### Computed values of volume per atom and net spin moment per atom in crystals of space group C2/m

The workflow computed volume per atom and net spin moment per atom for 8 crystals of space group C2/m. It used r2SCAN as the method and VASP as the program. The results are collected in the following table. Mean atomic masses are taken from the chemical formulas. They are not outputs of the calculations.

```
crystal,mean atomic mass (u),volume per atom (Å³),net moment per atom (μB)
In2Co3Bi2,118,19.64,0.52
MgVSe2,58,19.64,0.00
Ca4RhIrO8,42,12.59,0.14
MgVS2,35,16.85,0.00
Co2As2O7,35,11.73,0.55
MgFeO2,28,9.53,0.00
MnH4Br2O2,28,14.70,0.56
Na3Ti2CoO6,27,10.45,0.17
```

Crystals with a higher mean atomic mass mostly have a larger volume per atom as well. Co2As2O7 and MnH4Br2O2 are an example of an exception. Although the mean atomic mass of Co2As2O7 is higher, at 35 u against 28 u, its volume per atom is smaller, at 11.73 Å³ against 14.70 Å³.